The table below lists the calculated band gap, ionisation energy and electron affinity of 10 films with (11-20) faces that contain sulfur. All values were obtained with LDA in CP2K 2026.2. The calculations start from structures that had already been relaxed with PBE.

| crystal | crystal structure | film | band gap (eV) | ionisation energy (eV) | electron affinity (eV) |
|---|---|---|---|---|---|
| ZnS(11-20) | R3m | 3.8 Å | 2.95 | 6.259 | 3.31 |
| InAgS2(11-20) | R-3m | 3.8 Å | 2.61 | 6.629 | 4.02 |
| MgZnSeS(11-20) | P3m1 | 10.1 Å | 2.22 | 6.119 | 3.90 |
| ZnCd2SeS2(11-20) | P3m1 | 4.1 Å | 2.16 | 6.143 | 3.98 |
| ZnCdHgS3(11-20) | P3m1 | 4.1 Å | 1.87 | 6.075 | 4.20 |
| Cd4HgS5(11-20) | R3m | 4.2 Å | 1.82 | 6.088 | 4.26 |
| Zn5Te2Se2S(11-20) | R3m | 8.3 Å | 1.66 | 5.605 | 3.95 |
| Al4TeC2S(11-20) | – | 7 Å, S at the surface | 1.00 | 5.138 | 4.13 |
| Zn2Hg2TeSe2S(11-20) | R3m | 10.7 Å | 0.76 | 5.532 | 4.77 |
| In2CS(11-20) | R3m | 5.8 Å | 0.32 | 4.982 | 4.67 |

Crystals with a larger band gap tend to have a higher ionisation energy as well. Compare ZnS(11-20) with InAgS2(11-20). The band gap is larger for ZnS(11-20) (2.95 eV against 2.61 eV), but the ionisation energy of ZnS(11-20) is lower (6.259 eV against 6.629 eV). Of all the entries, InAgS2(11-20) reaches the highest ionisation energy, 6.629 eV, whereas In2CS(11-20) shows the lowest, 4.982 eV.